### Minimum direct gap, ionisation energy and electron affinity of selected films with (110) faces that contain sulfur

Calculated values of minimum direct gap, ionisation energy and electron affinity are tabulated for 12 films with (110) faces that contain sulfur. The method is HSE06@PBE and the program GPAW. The geometries used here come from relaxations with r2SCAN.

| crystal | crystal structure | film | minimum direct gap (eV) | ionisation energy (eV) | electron affinity (eV) |
|---|---|---|---|---|---|
| LaSO(110) | Cmce | 5.4 Å | 3.27 | 4.7 | 1.4 |
| Li2S(110) | antifluorite | 8.1 Å | 4.52 | 6.1 | 1.6 |
| SrS(110) | rock salt | 12.7 Å | 3.14 | 4.8 | 1.7 |
| Sr2SeS(110) | P4/mmm | 12.4 Å | 3.43 | 5.2 | 1.8 |
| Pb2SeS(110) | P4/mmm | 12.0 Å | 1.71 | 4.8 | 3.1 |
| PbS(110) | rock salt | 12.5 Å | 1.70 | 4.9 | 3.2 |
| ZnS(110) | zinc blende | 7.6 Å | 3.63 | 6.9 | 3.3 |
| Ba2MgSO6(110) | Fm-3m | 8.2 Å | 2.89 | 6.2 | 3.3 |
| Pb7SeS6(110) | C2/m | 8.3 Å | 1.84 | 5.1 | 3.4 |
| CdS(110) | zinc blende | 6.2 Å | 2.63 | 6.5 | 3.9 |
| CdHgS2(110) | Pmn2_1 | 14.6 Å | 1.70 | 6.3 | 4.6 |
| ZrSeS(110) | Imma | 10.7 Å | 1.59 | 6.3 | 4.7 |

Of all the entries, ZrSeS(110) has the largest electron affinity, at 4.7 eV. The smallest is that of LaSO(110), at 1.4 eV. Crystals with a larger electron affinity mostly have a higher ionisation energy as well. Compare Pb2SeS(110) with Li2S(110): the electron affinity is 3.1 eV and 1.6 eV respectively, so Pb2SeS(110) has the larger electron affinity, yet its ionisation energy is lower (4.8 eV against 6.1 eV).